Calculated band gaps of crystals that contain oxygen

Below are 13 crystals that contain oxygen with their band gaps. The values come from AM05 calculations run in Quantum ESPRESSO. The structures were relaxed with a different method, r2SCAN, before these calculations. The mean atomic mass is given for reference. It is derived from the formula, not computed. AM05 usually gives band gaps that are smaller than those measured.

\begin{tabular}{lrr}
\hline
crystal & band gap (eV) & mean atomic mass (u) \\
\hline
TaNbO5 (Pm) & 1.75 & 50.55 \\
MgZn2CdO4 (Pm) & 0.72 & 41.43 \\
SiGeO4 (I4\_1md) & 3.08 & 27.45 \\
Ba3Sr2CaO6 (P-62m) & 2.70 & 60.28 \\
HfTiGe2O8 (C2/m) & 1.44 & 41.63 \\
WMoO6 (P4mm) & 0.17 & 46.97 \\
ZnCu2O4 (I4\_1/a) & 0.69 & 36.64 \\
MgO2 (Pa-3) & 3.84 & 18.77 \\
CaO2 (I4/mmm) & 2.85 & 24.03 \\
ZnO2 (Pa-3) & 2.13 & 32.46 \\
SiGeO4 (Cc) & 4.45 & 27.45 \\
HfNbPb2O6 (P4/mmm) & 0.00 & 78.18 \\
Sr2RuSnO6 (I4/m) & 0.00 & 49.10 \\
\hline
\end{tabular}

In most pairs of crystals, the one with the higher mean atomic mass has the smaller band gap. Compare Ba3Sr2CaO6 with ZnCu2O4. With 60.28 u against 36.64 u, Ba3Sr2CaO6 has the higher mean atomic mass. Its band gap, however, is larger, at 2.70 eV against 0.69 eV.